## Computed values of mean nearest-neighbour distance, density and formation energy for crystals that contain hafnium

SevenNet calculations with SevenNet-l3i5 provided the mean nearest-neighbour distance, density and formation energy of the 12 crystals that contain hafnium in the table.

| crystal | structure | mean nearest-neighbour distance (Å) | density (g/cm³) | formation energy (eV/atom) |
|---|---|---|---|---|
| Ca3Zr2HfO9 | Cmmm | 2.1586 | 4.9 | -3.1369 |
| HfTi3S2O6 | C2/m | 2.0279 | 5.1 | -2.4811 |
| ZrHf3S8 | Pmm2 | 2.5605 | 5.9 | -1.3310 |
| Ba2CaZr2HfO9 | Amm2 | 2.2029 | 6.1 | -3.2354 |
| Zr3HfSe8 | P-4m2 | 2.7102 | 6.2 | -1.0920 |
| Zr3HfO8 | C2/c | 2.0756 | 6.9 | -3.3545 |
| Hf2TiSe6 | Immm | 2.7542 | 7.2 | -0.9310 |
| BaSrHfPbO6 | F-43m | 2.2643 | 7.7 | -2.5177 |
| ScZr2Hf2AlN2 | P3m1 | 2.4523 | 7.9 | -1.0400 |
| HfSi2 | Cmcm | 2.5738 | 7.9 | -0.5726 |
| Hf4Ni3P8 | P-4m2 | 2.4392 | 8.5 | -0.9237 |
| Hf3Zn | Pmm2 | 3.0078 | 12.2 | -0.0318 |

The mean nearest-neighbour distance and the formation energy tend to increase together across the table. Ba2CaZr2HfO9 and HfTi3S2O6 are one exception. Ba2CaZr2HfO9 has the larger mean nearest-neighbour distance of the two, 2.2029 Å compared with 2.0279 Å, while its formation energy, -3.2354 eV/atom, is lower than that of HfTi3S2O6, -2.4811 eV/atom. The highest and lowest values of the formation energy are those of Hf3Zn (-0.0318 eV/atom) and Zr3HfO8 (-3.3545 eV/atom).